# Arsenic-doped crystals that contain sulfur: substitution energy, distance to the site's neighbours and change in volume per atom

Calculations with r2SCAN+D3(BJ), run in VASP 6.6.1, provide the substitution energy, distance to the site's neighbours and change in volume per atom of the 20 arsenic-doped crystals that contain sulfur listed below.

```
crystal     crystal structure                      defect  substitution energy (eV)  mean distance to neighbours (Å)  change in volume (%)
Ga3InS4                  P3m1  As-doped, cell of 32 atoms                       2.0                             2.38                 0.099
Ga2SeS                    R3m  As-doped, cell of 32 atoms                       1.9                             2.39                −0.324
Pt3Se5S                    Cm  As-doped, cell of 27 atoms                       0.2                             2.51                −3.102
W2Mo2Se7S                  Pm  As-doped, cell of 24 atoms                       1.6                             2.51                −0.948
MoSeS                   P-6m2  As-doped, cell of 24 atoms                       1.7                             2.53                −0.365
WMoSe2S2                P-6m2  As-doped, cell of 24 atoms                       1.7                             2.53                −0.233
WSeS                    P-3m1  As-doped, cell of 24 atoms                       1.5                             2.54                −0.733
WTeS                     P3m1  As-doped, cell of 36 atoms                       0.4                             2.55                −1.370
W2Mo2Te3S5               P3m1  As-doped, cell of 36 atoms                       0.4                             2.56                −0.773
HfSeS                   P-6m2  As-doped, cell of 24 atoms                       2.1                             2.58                 0.706
Ta2Se3S                  P3m1  As-doped, cell of 24 atoms                       1.7                             2.58                −0.815
In2SeS                     Pm  As-doped, cell of 32 atoms                       1.9                             2.59                 0.067
NbSn2S6                 P-3m1  As-doped, cell of 36 atoms                       1.6                             2.59                 0.278
HfTeS                    P3m1  As-doped, cell of 27 atoms                       2.0                             2.60                −0.041
ZrTiSe2S2                  Pm  As-doped, cell of 24 atoms                       2.5                             2.61                −0.965
Hf2Se3S                 P-3m1  As-doped, cell of 36 atoms                       2.9                             2.64                −0.797
Hf3SeS5                  P3m1  As-doped, cell of 36 atoms                       3.0                             2.64                 0.205
Sn2SeS3                  P3m1  As-doped, cell of 36 atoms                       2.2                             2.66                 0.096
ZrSnSe2S2                P3m1  As-doped, cell of 24 atoms                       2.8                             2.67                −1.409
ZrHf2S6                 P-3m1  As-doped, cell of 36 atoms                       3.0                             2.69                −0.265
```

A larger distance to the site's neighbours is usually accompanied by a higher substitution energy in this table. An exception is As-doped W2Mo2Te3S5 compared with As-doped Ga3InS4. Its distance to the site's neighbours is larger: 2.56 Å versus 2.38 Å. Its substitution energy is lower: 0.4 eV versus 2.0 eV. Among the crystals in the table, As-doped ZrHf2S6 has the largest distance to the site's neighbours, at 2.69 Å, while As-doped Ga3InS4 has the smallest, at 2.38 Å. All defects considered are neutral, with energies given for atoms exchanged with the pure elements.